### Results for sheets that contain niobium: mean nearest-neighbour distance, work function, layer spacing and density of states near the Fermi level

For 7 sheets that contain niobium, the table gives the mean nearest-neighbour distance, work function, layer spacing and density of states near the Fermi level as calculated with rVV10 in the unnamed plane-wave code.

| crystal | form | mean nearest-neighbour distance (Å) | work function (eV) | layer spacing (Å) | DOS within 0.2 eV of the Fermi level (states/eV per atom) |
|---|---|---|---|---|---|
| NbS2 | turned 180°, S over Nb | 2.5047 | 5.48 | 6.024 | 0.650 |
| Nb2PdSe2S4 | 2 layers | 2.4646 | 5.48 | 6.034 | 0.174 |
| NbMoS4 | 2 layers | 2.4531 | 6.20 | 6.071 | 0.555 |
| NbW2S6 | 2 layers | 2.4440 | 5.93 | 6.106 | 0.357 |
| Nb3ReSe8 | 2 layers | 2.5973 | 5.46 | 6.478 | 0.474 |
| NbWTe4 | 3 layers | 2.7779 | 5.10 | 7.006 | 0.546 |
| TiNbSe | 2 layers | 2.6965 | 4.50 | 10.057 | 0.662 |

The layer spacing and the work function mostly move in opposite directions: crystals with a larger layer spacing usually show a smaller work function. NbMoS4 and NbS2 depart from this pattern. The layer spacing is larger for NbMoS4 (6.071 Å) than for NbS2 (6.024 Å), yet the work function of NbMoS4, at 6.20 eV, is larger than the 5.48 eV found for NbS2.